For 7 crystals of space group R-3m that contain copper, the lattice parameter a and density were calculated with MEAM, using LAMMPS 22 Jul 2025. The results are given in the table below.

```
crystal   a (Å)  density (g/cm³)
Cu       2.5528              8.9
NiCu3    2.5383              9.0
CuPt     2.6687             15.5
NiCu     2.5229              8.9
Cu6Pt    2.6044             10.9
Co6Cu    2.5053              8.8
Co2Cu3   2.5233              8.8
```

The lattice parameter a ranges from 2.5053 Å for Co6Cu to 2.6687 Å for CuPt. The lattice parameter a and the density mostly move in the same direction. A crystal with a larger lattice parameter a usually also has a higher density. Comparing Cu with NiCu3 shows an exception. The lattice parameter a of Cu is larger (2.5528 Å against 2.5383 Å), while its density is lower (8.9 g/cm³ against 9.0 g/cm³).